# A table of films that contain oxygen with their electron affinity, ionisation energy and band gap

We calculated the electron affinity, ionisation energy and band gap of 11 films that contain oxygen with PBEsol in SIESTA 5.4.2, and the table collects the results. Before these calculations, the crystal structures had been relaxed with LDA.

| crystal | crystal structure | film | electron affinity (eV) | ionisation energy (eV) | band gap (eV) |
|---|---|---|---|---|---|
| HfSiO4(110) | I4_1/amd | 6.9 Å | 3.38 | 7.743 | 4.359 |
| LaTaO4(001) | P2_1/c | 3.8 Å | 1.55 | 5.828 | 4.275 |
| ZrSiO4(110) | I4_1/amd | 4.6 Å | 3.70 | 7.679 | 3.981 |
| LiNbO3(11-20) | R3c | 5.1 Å | 3.05 | 6.564 | 3.512 |
| NaNbO3(11-20) | R3c | 5.4 Å | 2.08 | 5.401 | 3.322 |
| ScInO3(0001) | R-3 | 14.2 Å | 3.06 | 6.187 | 3.130 |
| LaYSc2O6(010) | Cm | 6.8 Å | 1.19 | 4.215 | 3.023 |
| Al2O3(001) | C2/m | 16.3 Å | 3.71 | 6.678 | 2.968 |
| KScO2(11-20) | R-3m | 4.8 Å | 0.70 | 3.372 | 2.673 |
| TaNbO5(100) | Pmn2_1 | 3.8 Å | 3.84 | 6.481 | 2.643 |
| TiO2(110) | P4_2/mnm | 6.4 Å | 4.99 | 7.365 | 2.377 |

The ionisation energy and the electron affinity tend to rise together: a higher ionisation energy usually means a larger electron affinity. For HfSiO4(110) and TaNbO5(100), the ionisation energy is 7.743 eV and 6.481 eV, and the electron affinity is 3.38 eV and 3.84 eV. Here the crystal with the higher ionisation energy has the smaller electron affinity, against the tendency. Among these crystals, KScO2(11-20) has the lowest ionisation energy, 3.372 eV, while that of HfSiO4(110) is highest, 7.743 eV.